## Gap between filled and empty levels, maximum shift of a host atom, outward shift of the neighbours and defect formation energy across a set of point defects in crystals that contain tin

The table below lists the gap between filled and empty levels, maximum shift of a host atom, outward shift of the neighbours and defect formation energy of 10 point defects in crystals that contain tin. All values were calculated with LDA in CP2K.

```
crystal    crystal structure                                                                                     defect  gap between filled and empty levels (eV)  max. shift of a host atom (Å)  mean outward shift of neighbours (Å)  defect formation energy (eV)
Ge7Sn                 Pmn2_1                                                 Ge vacancy (site 6 of 7), cell of 31 atoms                                     0.000                           0.47                                 -0.27                           2.2
SnBi4Te7               P-3m1                                          Bi-on-Te antisite (site 1 of 4), cell of 36 atoms                                     0.000                           0.04                                 -0.03                           1.1
TiSnSe2S2               P3m1                                          S-on-Se antisite (next to 3 Ti), cell of 24 atoms                                     0.000                           0.04                                 -0.04                          -0.4
Cu2ZnSnS4              I-42m                                                               Cu vacancy, cell of 31 atoms                                     0.000                           0.09                                 -0.09                           0.9
SnBiSbSe4                R3m                                                        Sn-on-Bi antisite, cell of 28 atoms                                     0.000                           0.11                                 -0.01                           0.0
Sn4Te2SeS               P2/m  S-on-Te antisite (site 1 of 2), −1.5% biaxial strain in the (001) plane, cell of 32 atoms                                     0.277                           0.15                                 -0.15                          -0.3
SnSeS                    R3m                                           S-on-Sn antisite (site 1 of 2), cell of 24 atoms                                     0.295                           0.12                                 -0.09                           2.0
Sn4SeS7                   Cm                                                  S vacancy (site 3 of 7), cell of 23 atoms                                     0.312                           0.62                                  0.01                           1.8
GeSnO4                  Pnc2                                        O vacancy (next to 1 Ge and 2 Sn), cell of 23 atoms                                     1.581                           0.39                                 -0.07                           4.2
Ge3SnO8                 Cmmm                                                  O vacancy (site 2 of 3), cell of 23 atoms                                     1.619                           0.34                                 -0.08                           4.6
```

The 3 crystals that contain germanium have a mean gap between filled and empty levels of 1.067 eV, while the rest have a mean of 0.126 eV. There is a tendency in the table: where the gap between filled and empty levels is larger, the defect formation energy is usually higher as well. It is a tendency, not a strict law, so some crystals may not follow it. We can see an exception when we compare the S-on-Te antisite in Sn4Te2SeS with the Ge vacancy in Ge7Sn. The S-on-Te antisite in Sn4Te2SeS has the larger gap between filled and empty levels (0.277 eV against 0.000 eV), and yet its defect formation energy of -0.3 eV is lower than the 2.2 eV of the Ge vacancy in Ge7Sn. For these defects, which are all neutral, the energies are based on exchanging atoms with the pure elements.